## Log entry, crystals that contain arsenic: minimum direct gap and effective hole mass

This table holds the minimum direct gap and effective hole mass for 13 crystals that contain arsenic. None of it is measured: the numbers were computed with TASK, using GPAW. The crystal structures were relaxed beforehand with PBEsol, not with the method used for these values. The mean atomic mass is not a calculated result. It follows directly from the formula.

```
crystal      structure  mean atomic mass (u)  minimum direct gap (eV)  hole mass (mₑ)
Li3As         P6_3/mmc                 23.94                    3.199             0.6
BAs        zinc blende                 42.87                    3.491             0.2
SrGa2As2        P2_1/c                 75.38                    2.167             0.7
ZrCoAs    half-Heusler                 75.03                    2.393             1.0
InAs       zinc blende                 94.87                    0.679             0.1
B3Sb2As           Imm2                 58.48                    1.683             0.2
SrCdAsBr          Pmm2                 88.71                    1.355             0.8
GaAs       zinc blende                 72.32                    1.632             0.2
Al2GaAs3         I-4m2                 58.08                    2.365             0.3
AlAs       zinc blende                 50.95                    3.719             0.3
NaMgAs          P4/nmm                 40.74                    3.037             0.5
NaMnAs          P4/nmm                 50.95                    1.810             0.5
Al2SbAs           P3m1                 62.66                    1.619             0.3
```

The largest minimum direct gap belongs to AlAs, with 3.719 eV, and the smallest minimum direct gap to InAs, with 0.679 eV. Where the minimum direct gap is larger, the mean atomic mass is usually lower.

Take SrGa2As2 (minimum direct gap 2.167 eV, mean atomic mass 75.38 u) and Al2SbAs (minimum direct gap 1.619 eV, mean atomic mass 62.66 u). The first has the larger minimum direct gap, but its mean atomic mass is higher, which goes against the trend. Do not expect a clean trend down the group here: in BAs 3.491 eV, AlAs 3.719 eV, GaAs 1.632 eV, InAs 0.679 eV the minimum direct gap neither rises nor falls throughout.